Crystals that contain fluorine: minimum direct gaps

The minimum direct gaps of 13 crystals that contain fluorine were calculated with G0W0@PBE in VASP and are gathered in the table that follows. Atomic positions and cells were taken from a prior relaxation with r2SCAN. Mean atomic masses are listed for reference. They follow from the formulas rather than from the calculations.

```
crystal           structure  minimum direct gap (eV)  mean atomic mass (u)
CsCdCO3F              P-6m2                    3.319                 46.33
Cd2HgF6               P-3m1                    3.999                 59.93
BiOF                   R-3m                    4.249                 81.33
NaTl2RhF6             Fm-3m                    4.480                 64.86
CdF2               fluorite                    6.144                 50.14
Cs2PtF6               P-3m1                    6.457                 63.88
KSrCO3F               P-6m2                    6.758                 29.39
YOF                    R-3m                    7.122                 41.30
GaF3                   R-3c                    9.107                 31.68
KZnF3      cubic perovskite                    9.159                 32.29
MgF2                 rutile                   11.502                 20.77
AlF3              ReO3 type                   13.350                 20.99
LiF               rock salt                   13.735                 12.97
```

There is a broad tendency for the minimum direct gap to move opposite to the mean atomic mass, so that a higher mean atomic mass mostly comes with a smaller minimum direct gap. Not every pair follows it, however. For NaTl2RhF6 the mean atomic mass is 64.86 u and for CsCdCO3F it is 46.33 u, so NaTl2RhF6 has the higher mean atomic mass, but its minimum direct gap of 4.480 eV is larger than the 3.319 eV found for CsCdCO3F. The same pattern is broken again by KZnF3 and KSrCO3F. Here KZnF3 shows the higher mean atomic mass (32.29 u, while KSrCO3F has 29.39 u), and still the minimum direct gap of KZnF3, 9.159 eV, is larger than the 6.758 eV of KSrCO3F. Separating out the 3 crystals that contain cadmium gives a mean minimum direct gap of 4.487 eV for that group and 8.592 eV for the remainder. The minimum direct gap ranges from 3.319 eV for CsCdCO3F to 13.735 eV for LiF.